# Crystals that contain cadmium compared by band gap and volume per atom

The table below lists 10 crystals that contain cadmium with their band gap and volume per atom, all of them calculated with LDA in VASP 6.6.1.

```
crystal            structure  band gap (eV)  volume per atom (Å³)
CsCdF3      cubic perovskite          3.174                  17.0
Mg3Zn4CdS8                Pm          2.052                  20.5
MgCdS2                  P3m1          1.873                  23.0
Zn3CdS4                P-43m          1.740                  19.9
Mg5CdSe6                P3m1          1.726                  25.7
SrCd2As2               P-3m1          0.212                  24.3
CdPbBi2                P-4m2          0.000                  28.4
ZnCdTeSe                 R3m          0.000                  27.3
CdHgTeSe                Pmm2          0.000                  30.5
Cd2Pt           antifluorite          0.000                  20.6
```

If you sort by band gap, the volumes per atom tend to drop as you go, so a larger band gap mostly goes with a smaller volume per atom. Compare Mg5CdSe6 with Cd2Pt. The band gap is larger for Mg5CdSe6 (1.726 eV against 0.000 eV), but the volume per atom of Mg5CdSe6 is larger (25.7 Å³ against 20.6 Å³). Of all the crystals here, the volume per atom is largest for CdHgTeSe (30.5 Å³) and smallest for CsCdF3 (17.0 Å³).

Band gaps calculated with LDA usually come out smaller than measured ones. Some of these crystals exist only on paper, and calculations of this kind don't show whether all of them can be made.